# Computed gap between filled and empty levels and maximum shift of a host atom across point defects in crystals that contain bismuth

We report here the gap between filled and empty levels and maximum shift of a host atom of 7 point defects in crystals that contain bismuth. Each value comes from an r2SCAN+rVV10 calculation run in VASP.

| crystal | crystal structure | defect | gap between filled and empty levels (eV) | max. shift of a host atom (Å) |
|---|---|---|---|---|
| ScGeBi3Te7 | P3m1 | Te vacancy (site 4 of 7), cell of 35 atoms | 0.384 | 0.251 |
| GeBi2Te4 | R3m | Te vacancy (next to 3 Bi and 3 Ge), cell of 27 atoms | 0.273 | 0.188 |
| GeBi3SbTe7 | P3m1 | Te vacancy (site 3 of 7), cell of 35 atoms | 0.233 | 0.331 |
| GeBiSbTe4 | R3m | Te vacancy (next to 3 Ge and 3 Sb), cell of 27 atoms | 0.169 | 0.244 |
| Ge2Bi2Te5 | P-3m1 | Te vacancy (next to 6 Ge), cell of 35 atoms | 0.073 | 0.156 |
| GeBi2Se4 | R3m | Ge interstitial, cell of 29 atoms | 0.000 | 0.465 |
| GeBiSb3Te7 | P3m1 | Sb vacancy (site 3 of 3), cell of 35 atoms | 0.000 | 0.215 |

For these crystals, knowing the gap between filled and empty levels says little about the maximum shift of a host atom.